Listed below are the electron affinity and minimum direct gap of 9 films with (11-20) faces. None of the values is taken from experiment: each was calculated with PBEsol, with Quantum ESPRESSO used for the runs.

```
crystal	crystal structure	film	electron affinity (eV)	minimum direct gap (eV)
Sc2O3(11-20)	R3m	10.2 Å	1.50	3.80
ScInO3(11-20)	P3m1	6.7 Å	3.24	2.11
MgZnCd3Te5(11-20)	R3m	4.5 Å	3.30	2.19
ZnTe(11-20)	wurtzite	12.8 Å	3.37	1.84
Li2Ga2TeS3(11-20)	–	8 Å, Te at the surface	4.12	1.67
ScAlInN3(11-20)	P3m1	6.2 Å	4.14	0.33
AlGaAsN(11-20)	R3m	5.3 Å	4.33	0.51
InAlN2(11-20)	R3m	5.0 Å	4.43	0.66
Ga2InP3(11-20)	P3m1	5.9 Å	4.91	0.70
```

The electron affinity ranges from 1.50 eV for Sc2O3(11-20) to 4.91 eV for Ga2InP3(11-20). As a rule, though not without exceptions, the minimum direct gap is smaller for those crystals whose electron affinity is larger. An exception to this is found in Ga2InP3(11-20) and ScAlInN3(11-20). The electron affinity of Ga2InP3(11-20) is larger (4.91 eV against 4.14 eV), yet its minimum direct gap is larger, at 0.70 eV compared with 0.33 eV. For the 3 crystals that contain gallium, the electron affinity averages 4.45 eV. The remaining crystals average 3.33 eV.